Below are density and formation energy for 12 crystals of space group R3m. The values come from r2SCAN calculations run in VASP. Unlike the other columns, the mean atomic mass needs no calculation. The formula fixes it.

| crystal | mean atomic mass (u) | density (g/cm³) | formation energy (eV/atom) |
|---|---|---|---|
| TiTa2Co9 | 78.35 | 11.302 | -0.08 |
| AlCu2Pt | 87.29 | 11.132 | -0.45 |
| NiCu2Ag3Sn2 | 93.35 | 9.521 | 0.09 |
| InAuSe2 | 117.43 | 8.544 | -0.20 |
| MoTeS | 85.20 | 6.376 | -0.59 |
| Y2ScInN4 | 49.20 | 6.121 | -1.52 |
| TiVCN | 31.21 | 5.580 | -1.23 |
| Y2HgP2Br2 | 85.74 | 4.788 | -1.30 |
| MgCd3Se2S2 | 72.95 | 4.584 | -0.96 |
| AlGa2In2P5 | 55.09 | 4.078 | -0.47 |
| VSi4C5 | 22.33 | 3.489 | -0.22 |
| Si8GeC | 30.93 | 2.793 | 0.20 |

Mean atomic mass and density tend to rise together. A higher mean atomic mass usually comes with a higher density. InAuSe2 and TiTa2Co9 go against this. InAuSe2 has the higher mean atomic mass (117.43 u against 78.35 u), yet its density is lower: 8.544 g/cm³ against 11.302 g/cm³. The heavier atoms of InAuSe2 would raise its density, but they take up more room: 22.82 Å³ per atom, versus 11.51 Å³ for TiTa2Co9. Since density is mean atomic mass over volume per atom, this is what makes InAuSe2 the less dense crystal. Also against the tendency: Y2HgP2Br2 has a higher mean atomic mass than Y2ScInN4 (85.74 u and 49.20 u), while its density is lower (4.788 g/cm³ and 6.121 g/cm³). More room per atom explains why Y2HgP2Br2 falls below Y2ScInN4 in density. The volume per atom is 29.73 Å³ for Y2HgP2Br2 and 13.35 Å³ for Y2ScInN4. With density equal to mean atomic mass over volume per atom, this outweighs the heavier atoms of Y2HgP2Br2. Of all entries, TiTa2Co9 shows the highest density (11.302 g/cm³) and Si8GeC the lowest (2.793 g/cm³).